The table below lists the calculated change in volume per atom, distance to the site's neighbours and maximum gap near the Fermi level of 19 point defects in crystals that contain arsenic. All values were obtained with r2SCAN in the unnamed plane-wave code.

| crystal | crystal structure | defect | change in volume (%) | mean distance to neighbours (Å) | max. gap near the Fermi level (eV) |
|---|---|---|---|---|---|
| Cu3AsS4 | Pmn2_1 | Pb-doped, cell of 32 atoms | 5.1 | 2.808 | 0.594 |
| KNa2AsO4 | I-42m | Sn-doped, cell of 32 atoms | 3.3 | 1.953 | 3.769 |
| AlGa7As8 | Pm | Te-doped, cell of 32 atoms | 2.4 | 2.696 | 1.006 |
| Ga2AsP | P-4m2 | Sb-doped, cell of 32 atoms | 1.6 | 2.573 | 1.300 |
| ZnInAsSe | R3m | Cd-doped, cell of 28 atoms | 1.4 | 2.683 | 0.605 |
| ZnInAsTe | R3m | Br-doped, cell of 28 atoms | 1.2 | 2.854 | 0.630 |
| Ga5As4P | Cm | Se-doped, cell of 50 atoms | 1.1 | 2.558 | 1.100 |
| Al4As3P | Amm2 | Te-doped, cell of 64 atoms | 0.9 | 2.696 | 1.728 |
| Al2In5AsP6 | Imm2 | 10% Sn | 0.9 | 2.594 | 1.020 |
| Al3In5As4P4 | Cm | Sn-doped, cell of 32 atoms | 0.5 | 2.607 | 0.974 |
| Al4GaInAs2P4 | C2 | Ge-doped, cell of 36 atoms | 0.2 | 2.481 | 1.402 |
| Al5SbAs3P | R3m | Ge-doped, cell of 40 atoms | 0.0 | 2.445 | 0.902 |
| Al3Ga4As5P2 | R3m | Si-doped, cell of 42 atoms | 0.0 | 2.381 | 1.284 |
| Al8SbAs7 | C2 | Zn-doped, cell of 32 atoms | -0.2 | 2.491 | 1.528 |
| ZnIn2SnAs4 | I-42m | P-doped, cell of 32 atoms | -0.7 | 2.526 | 0.225 |
| YAlAsP | Pmm2 | 10% Si | -0.8 | 2.349 | 0.724 |
| LuAsO4 | I4_1/amd | P-doped, cell of 48 atoms | -1.1 | 1.547 | 4.757 |
| GaInAs2 | P3m1 | Zn-doped, cell of 32 atoms | -1.8 | 2.441 | 0.232 |
| Rb3As5O9 | P31m | Si-doped, cell of 34 atoms | -2.6 | 1.641 | 2.333 |

Crystals with a larger distance to the site's neighbours tend to have a larger change in volume per atom as well. An exception is Sn-doped Al3In5As4P4: its distance to the site's neighbours is larger than that of Sn-doped KNa2AsO4 (2.607 Å against 1.953 Å), yet its change in volume per atom is smaller (0.5 % against 3.3 %). The mean distance to the site's neighbours is 1.714 Å among the 3 crystals that contain oxygen and 2.574 Å among the rest.